# Films with (100) faces that contain cobalt: density of states near the Fermi level and net spin moment per atom

The following table collects density of states near the Fermi level and net spin moment per atom for 9 films with (100) faces that contain cobalt. These are calculated values, obtained with PBE using VASP.

```
crystal,crystal structure,film,DOS within 0.2 eV of the Fermi level (states/eV per atom),net moment per atom (μB)
Fe2Co(100),Fmmm,7.1 Å,1.0,2.4
MnCoAs2(100),Pmn2_1,6.9 Å,0.6,0.7
FeCoNi(100),Imm2,5.0 Å,1.2,1.8
Co2Cu(100),I4/mmm,5.1 Å,0.9,1.2
GaCoAgO3(100),Pmn2_1,4.0 Å,0.4,0.5
Co4Ir(100),C2/m,7.3 Å,1.4,1.4
Fe2CoNi3(100),C2,4.1 Å,1.1,1.6
Al4Co2Cu3(100),–,"9 Å, Co at the surface",0.7,0.1
Fe2Co5(100),C2/m,7.9 Å,1.2,2.0
```

Of all the crystals listed, Co4Ir(100) has the highest density of states near the Fermi level, at 1.4 states/eV per atom. The lowest density of states near the Fermi level belongs to GaCoAgO3(100), at 0.4 states/eV per atom. Crystals with a larger net spin moment per atom tend to have a higher density of states near the Fermi level as well. The tendency is not without exceptions. Compare Fe2Co(100) with Co4Ir(100): the net spin moment per atom of Fe2Co(100), 2.4 μB, is larger than the 1.4 μB of Co4Ir(100), and yet the density of states near the Fermi level of Fe2Co(100), 1.0 states/eV per atom, is lower than that of Co4Ir(100), 1.4 states/eV per atom. The mean density of states near the Fermi level is 1.1 states/eV per atom for the 4 crystals that contain iron, and 0.8 states/eV per atom for those that do not.